For 14 crystals of space group P-3m1 that contain nitrogen, the table gives the density and mean nearest-neighbour distance as calculated in VASP at the PBEsol level. The mean atomic mass was obtained from the formula and is not an output of the runs. Calculations of this kind do not show whether all of these crystals can be made. Some of them exist only on paper.

```
crystal     mean atomic mass (u)  density (g/cm³)  mean nearest-neighbour distance (Å)
Sr2HN                         48            4.144                               2.6126
Sn4BS2N                       70            6.441                               2.5294
LuYN2                         73            8.856                               2.3883
Zr2CN                         52            7.036                               2.3051
Zr3CN2                        52            7.150                               2.2841
Zr2Hf2CN3                     74           10.435                               2.2665
YSc5N6                        33            4.709                               2.2616
Ti4BS2N                       35            4.742                               2.2363
Hf5TiC2N4                     85           12.520                               2.2285
YAlN2                         36            5.285                               2.2282
ZrMoN2                        54            8.229                               2.2073
Ta3Nb3C2N4                    75           11.673                               2.1804
TiNb2N3                       46            7.556                               2.1493
Al2GaN3                       28            5.296                               2.0421
```

The mean atomic mass and the density tend to rise together: a higher mean atomic mass usually comes with a higher density. The tendency does not hold for Sr2HN and Al2GaN3. Although Sr2HN has a higher mean atomic mass (48 u against 28 u), its density of 4.144 g/cm³ is lower than the 5.296 g/cm³ of Al2GaN3. The lower density of Sr2HN compared with Al2GaN3 comes from its larger volume per atom, 19.061 Å³ against 8.659 Å³. This outweighs the heavier atoms of Sr2HN. The 5 crystals that contain carbon have a mean density of 9.763 g/cm³, the others a mean of 6.140 g/cm³. The density ranges from 4.144 g/cm³ for Sr2HN to 12.520 g/cm³ for Hf5TiC2N4.